The maximum atomic spin moments of crystals of space group P3m1

For 10 crystals of space group P3m1 we have calculated the maximum atomic spin moments with LDA, using GPAW, and the results are collected in the following table. The geometries entering these calculations come from a prior relaxation with rVV10. The column for the mean atomic mass requires no calculation, as it is given by the formula of each crystal.

```
crystal,mean atomic mass (u),max. spin moment of an atom (μB)
In3Co2Au3,132,1.774
ReSnSeS3,80,0.463
TaReTeSe3,122,0.000
Re2SeS3,91,0.000
VTeS,70,1.157
PtReW2S8,84,0.000
FeBrCl,57,3.373
VMoTe3S,94,0.764
TiSi3SnC3,36,0.000
VWSeS3,68,0.592
```

For the 4 crystals that contain rhenium, the mean maximum atomic spin moment is 0.116 μB, and for all the others it is 1.277 μB. In this table, the mean atomic mass and the maximum atomic spin moment show no clear relation to each other.